**Table of net spin moments per atom for crystals that contain gadolinium**

Calculations with PBEsol in FLEUR gave the net spin moments per atom of 10 crystals that contain gadolinium, which are collected in this table. The column of mean atomic mass was derived from the formulas alone.

| crystal | structure | net moment per atom (μB) | mean atomic mass (u) |
|---|---|---|---|
| GdSb | rock salt | 3.49 | 140 |
| GdYSb2 | R-3m | 1.74 | 122 |
| GdMg2Pt9 | R-3m | 0.58 | 163 |
| GdOs2Si2 | I4/mmm | 1.41 | 119 |
| GdGaO3 | R3c | 1.40 | 55 |
| GdNi2Si2 | I4/mmm | 1.43 | 66 |
| GdN | zinc blende | 3.50 | 86 |
| Gd2AlGaO6 | R3 | 1.40 | 51 |
| GdYP2 | R-3m | 1.74 | 77 |
| GdYAs2 | R-3m | 1.74 | 99 |

No crystal in the table had a net spin moment per atom above that of GdN, which was 3.50 μB, or below that of GdMg2Pt9, which was 0.58 μB. In this set of crystals, the mean atomic mass gave no clear indication of the net spin moment per atom.